Calculated band gap and formation energy for crystals of four elements

Below you will find band gap and formation energy of 8 crystals of four elements. The numbers come from r2SCAN+rVV10 calculations run in the unnamed plane-wave code.

| crystal | structure | band gap (eV) | formation energy (eV/atom) |
|---|---|---|---|
| ScAlBN3 | P3m1 | 3.0 | -1.1349 |
| BaTi2PbO6 | P4/mmm | 2.2 | -3.0385 |
| TaNbAg2O6 | R-3 | 1.9 | -2.1929 |
| ZrHf2TiS8 | P2/m | 0.8 | -1.7980 |
| GeBiSbTe4 | R3m | 0.4 | -0.1389 |
| AuPtSn6Bi2 | C2 | 0.0 | -0.0876 |
| ZrSiGe4Sn2 | Pm | 0.0 | 0.1830 |
| AlNi2AgTe4 | I-42m | 0.0 | -0.1488 |

ZrSiGe4Sn2 comes out on top for formation energy with 0.1830 eV/atom, while BaTi2PbO6 sits at the bottom with -3.0385 eV/atom. Sorting by band gap mostly sorts by formation energy in reverse: crystals with a larger band gap generally show a lower formation energy. The trend breaks for ScAlBN3 and TaNbAg2O6. With 3.0 eV against 1.9 eV, the band gap of ScAlBN3 is larger, while its formation energy of -1.1349 eV/atom is higher than the -2.1929 eV/atom of TaNbAg2O6.